## Crystals of three elements: elastic constant C11, shear modulus and effective electron mass

The table lists the elastic constant C11, shear modulus and effective electron mass of 14 crystals of three elements, calculated with r2SCAN in the unnamed code.

| crystal | structure | C11 (GPa) | shear modulus (GPa) | electron mass (mₑ) |
|---|---|---|---|---|
| Sc5GaN6 | P-3m1 | 431.6 | 140 | 0.330 |
| BaTiO3 | cubic perovskite | 315.2 | 119 | 0.635 |
| ScGaO3 | R32 | 356.8 | 90 | 0.499 |
| GaCuO2 | R-3m | 261.1 | 67 | 0.488 |
| YInO3 | R32 | 272.1 | 64 | 0.348 |
| ScAgO2 | R-3m | 217.2 | 40 | 0.596 |
| AlInAs2 | I-42d | 99.1 | 36 | 0.082 |
| Al2BiAs | P-4m2 | 110.8 | 34 | 0.074 |
| Zn2SeS | P-4m2 | 124.0 | 33 | 0.162 |
| BeSeO4 | I-4 | 75.5 | 29 | 0.733 |
| KGeSb | P6_3mc | 61.6 | 19 | 0.085 |
| Al2CdTe4 | P-42m | 51.8 | 17 | 0.229 |
| MgCdSe2 | P-4m2 | 78.0 | 16 | 0.168 |
| ScAsO4 | I-4 | 26.7 | 6 | 0.848 |

Of all entries, Sc5GaN6 has the highest shear modulus (140 GPa) and ScAsO4 the lowest shear modulus (6 GPa). There is a tendency for the elastic constant C11 to be higher when the shear modulus is higher.

The tendency does not hold for AlInAs2 and Zn2SeS. Although AlInAs2 has a higher shear modulus (36 GPa against 33 GPa), its elastic constant C11 of 99.1 GPa is lower than the 124.0 GPa of Zn2SeS. Likewise, the elastic constant C11 of KGeSb is lower than that of MgCdSe2 (61.6 GPa against 78.0 GPa), even though KGeSb has the higher shear modulus, 19 GPa against 16 GPa. The 3 crystals that contain gallium have a mean shear modulus of 99 GPa, the others a mean of 38 GPa.